**Calculated volume per atom, minimum direct gap and density of crystals that contain oxygen**

For 6 crystals that contain oxygen, volume per atom, minimum direct gap and density were computed with VASP at the LAK level and are collected below.

| crystal | structure | volume per atom (Å³) | minimum direct gap (eV) | density (g/cm³) |
|---|---|---|---|---|
| HfSnO4 | Pnc2 | 12.18 | 3.90 | 8.2 |
| ScBiO3 | R3c | 14.24 | 3.79 | 7.0 |
| La2ScAlO6 | P4/mmm | 12.43 | 3.50 | 6.0 |
| NaTaO3 | Fd-3m | 14.30 | 3.40 | 5.8 |
| ZrSn2Pb3O9 | Pmm2 | 14.44 | 2.95 | 8.4 |
| HfSiO4 | Cmmm | 10.20 | 2.66 | 7.3 |

We find the lowest density for NaTaO3, 5.8 g/cm³, and the highest for ZrSn2Pb3O9, 8.4 g/cm³. Within this table, density gives little indication of minimum direct gap.